Volume per atom, effective electron mass and density: values for crystals that contain nitrogen

Listed here are 10 crystals that contain nitrogen with their volume per atom, effective electron mass and density. The values were calculated with PBEsol, using the unnamed code. Such calculations leave open whether each of these crystals can be made, and some of them exist only on paper.

| crystal | structure | volume per atom (Å³) | electron mass (mₑ) | density (g/cm³) |
|---|---|---|---|---|
| Ga3In2N5 | C2 | 12.871 | 0.1 | 6.565 |
| Mg2GeSnN4 | Pc | 12.851 | 0.2 | 4.780 |
| Sc4AlBN6 | P3m1 | 12.268 | 0.4 | 3.402 |
| Al2GaInN4 | P-42m | 11.826 | 0.2 | 5.170 |
| La3Si2N3O4 | I-4m2 | 11.649 | 0.5 | 6.877 |
| Sc3InN4 | R-3m | 11.496 | 0.4 | 5.520 |
| Ge2SnN4 | R3m | 11.070 | 0.1 | 6.857 |
| Sc3AlInN5 | R3m | 10.870 | 0.5 | 5.296 |
| Al2GaInBN5 | R3m | 10.693 | 0.3 | 4.959 |
| Sc2Al2InN5 | C2/m | 10.356 | 0.6 | 5.271 |

The volume per atom and the density show no clear relation in this table. Density may be obtained as the ratio of mean atomic mass to volume per atom. With the former in u and the latter in Å³, the ratio times 1.6605 gives g/cm³. With a volume per atom of 12.871 Å³, Ga3In2N5 nearly matches Mg2GeSnN4 (12.851 Å³). Its density of 6.565 g/cm³, however, is clearly different from the 4.780 g/cm³ of Mg2GeSnN4.